Below you will find 15 crystals that contain tungsten, together with their density, formation energy and mean nearest-neighbour distance. These numbers were calculated using VASP and rev-vdW-DF2.

```
crystal,structure,density (g/cm³),formation energy (eV/atom),mean nearest-neighbour distance (Å)
WMo,CsCl type,14.736,-0.013,2.74
WTe2,P6_3/mmc,9.541,-0.052,2.74
W2Te2SeS,P3m1,9.210,-0.350,2.58
ReWSe4,P2_1/m,9.006,-0.364,2.53
TaW2MoTe8,Pmm2,8.980,-0.163,2.74
W4Te5S3,Pm,8.494,-0.306,2.59
HfWTe3S,P3m1,8.408,-0.570,2.70
W2MoSnTe4Se4,Cm,7.890,-0.167,2.65
Zr2W2Te5Se3,P3m1,7.636,-0.541,2.72
HfWSnSe6,P3m1,7.408,-0.588,2.65
W3MoS8,Pmm2,6.969,-0.988,2.41
NbWSeS3,P3m1,6.507,-0.983,2.47
TaWMo2S8,Imm2,6.189,-1.054,2.42
NbWS4,P-6m2,6.035,-1.077,2.45
Zr2WSnS8,P3m1,4.830,-1.089,2.53
```

The highest density in this table is that of WMo, 14.736 g/cm³, while the lowest is that of Zr2WSnS8, 4.830 g/cm³. There is a tendency here: the higher the formation energy, the higher the density. It does not hold for every pair. Compare W2MoSnTe4Se4 with ReWSe4. Although W2MoSnTe4Se4 has the higher formation energy of the two (-0.167 eV/atom and -0.364 eV/atom), its density of 7.890 g/cm³ is lower than the 9.006 g/cm³ of ReWSe4.